The table below collects the Poisson's ratio, Young's modulus, formation energy and Debye temperature of 14 crystals that contain tellurium, all of which were calculated at the r2SCAN level with the unnamed plane-wave code.

| crystal | Poisson's ratio | Young's modulus (GPa) | formation energy (eV/atom) | elastic Debye temperature (K) |
|---|---|---|---|---|
| Zr6TeSe5 (P-62m) | 0.2581 | 171 | -1.3526 | 371.74 |
| Zr2TeSe (Amm2) | 0.2506 | 159 | -1.1718 | 347.73 |
| Zr2TeSO2 (P2_1) | 0.3327 | 123 | -2.4652 | 357.85 |
| ZrTeO (P2_13) | 0.3353 | 116 | -2.1820 | 314.68 |
| Zn3TeS2 (P3m1) | 0.2942 | 80 | -0.7787 | 299.74 |
| Zn4TeSe3 (P3m1) | 0.2985 | 72 | -0.7488 | 262.07 |
| ZnTe (zinc blende) | 0.2832 | 65 | -0.5648 | 230.22 |
| In4Cu4Te3SeS4 (P1) | 0.3269 | 61 | -0.4795 | 235.78 |
| Zn3CdTe2Se2 (Fmm2) | 0.3109 | 61 | -0.6662 | 226.47 |
| ScInTe2 (R-3m) | 0.2264 | 56 | -1.0056 | 212.67 |
| NaLiTe (P4/nmm) | 0.2366 | 39 | -1.1746 | 240.79 |
| AgInTe2 (I-42d) | 0.3474 | 38 | -0.3748 | 160.78 |
| CdTe (wurtzite) | 0.3469 | 37 | -0.5648 | 158.78 |
| Hg2TeS (P-4m2) | 0.4176 | 24 | -0.1812 | 112.79 |

- In most of these crystals a higher Debye temperature is matched by a lower formation energy, although this holds as a tendency rather than a rule.
- One pair that goes against it is In4Cu4Te3SeS4 and ScInTe2. Although In4Cu4Te3SeS4 has the higher Debye temperature, 235.78 K compared with 212.67 K, its formation energy of -0.4795 eV/atom is higher than the -1.0056 eV/atom of ScInTe2.
- Zr2TeSO2 has the lowest formation energy in the table, -2.4652 eV/atom, whereas that of Hg2TeS, -0.1812 eV/atom, is the highest.